A table of minimum direct gap, volume per atom and effective electron mass for crystals that contain calcium

For 9 crystals that contain calcium, the following table gives the minimum direct gap, volume per atom and effective electron mass as calculated with HSE06 in VASP.

```
crystal,structure,minimum direct gap (eV),volume per atom (Å³),electron mass (mₑ)
Ba2Ca2BiSbS,I4mm,1.077,35.93,0.2
Sr2CaSe3,P-3m1,3.817,29.26,0.4
CaMg2AsP,P3m1,2.807,22.39,0.4
CaAlAsO,P6_3mc,3.209,18.67,0.3
CaSn2O5,C2/c,3.314,14.14,0.3
Ca2SnO4,I4/mmm,5.056,13.72,0.4
CaF2,fluorite,9.581,13.69,0.6
Ca2SiO4,I4/mmm,6.960,10.60,0.6
CaSiO3,cubic perovskite,6.913,9.10,0.4
```

The minimum direct gap and the effective electron mass mostly go up together in this table: a larger minimum direct gap usually comes with a larger effective electron mass. Not all crystals follow this pattern. The minimum direct gap is larger for CaSn2O5 (3.314 eV) than for CaMg2AsP (2.807 eV), whereas the effective electron mass of CaSn2O5 (0.3 mₑ) is smaller than that of CaMg2AsP (0.4 mₑ).

Calculations of this kind do not tell us whether all of these crystals can actually be made. Some of them exist only on paper.